**Data brief: density of states near the Fermi level, maximum shift of a host atom and outward shift of the neighbours of point defects in crystals that contain aluminium**

Using the unnamed code, r2SCAN+SOC calculations were carried out for 10 point defects in crystals that contain aluminium. The table holds their calculated density of states near the Fermi level, maximum shift of a host atom and outward shift of the neighbours.

```
crystal     crystal structure                                                       defect  DOS within 0.4 eV of the Fermi level (states/eV per atom)  max. shift of a host atom (Å)  mean outward shift of neighbours (Å)
AlRu                CsCl type                                 Al vacancy, cell of 31 atoms                                                       0.81                            0.1                                 -0.08
Ti4Al5Ag               P4/mmm                   Ti vacancy (site 2 of 2), cell of 39 atoms                                                       0.62                            0.1                                 -0.03
La3AlO                  Pm-3m                          Al-on-La antisite, cell of 40 atoms                                                       0.66                            0.4                                 -0.03
Zr3AlIn2               P4/mmm  Al-on-Zr antisite (next to 8 In and 4 Zr), cell of 24 atoms                                                       0.56                            0.0                                 -0.01
Ti4Al2WC3                 R3m                           Al-on-W antisite, cell of 40 atoms                                                       0.34                            0.0                                 -0.01
Al2WMo5                 P-4m2                                  W vacancy, cell of 31 atoms                                                       0.52                            0.1                                  0.00
Al4Co2CuRu             I4/mmm                                 Ru vacancy, cell of 31 atoms                                                       0.37                            0.0                                  0.00
Al3Ru4Mo               I4/mmm                          Ru-on-Mo antisite, cell of 32 atoms                                                       0.54                            0.0                                  0.00
Al3Rh2Ru               P4/mmm           Ru-on-Al antisite (14-fold site), cell of 24 atoms                                                       0.40                            0.1                                  0.01
Sr3NbAl2O9              P-3m1                          Nb-on-Al antisite, cell of 45 atoms                                                       0.24                            0.1                                  0.04
```

Of all entries, the Nb-on-Al antisite in Sr3NbAl2O9 gave the largest outward shift of the neighbours (0.04 Å) and the Al vacancy in AlRu the smallest (-0.08 Å). In general, the outward shift of the neighbours was smaller where the density of states near the Fermi level was higher. An exception appeared between the W vacancy in Al2WMo5 and the Al-on-W antisite in Ti4Al2WC3. The density of states near the Fermi level was 0.52 states/eV per atom for the W vacancy in Al2WMo5 and 0.34 states/eV per atom for the Al-on-W antisite in Ti4Al2WC3, but the outward shift of the neighbours was 0.00 Å and -0.01 Å, so the outward shift of the neighbours of the W vacancy in Al2WMo5 was larger.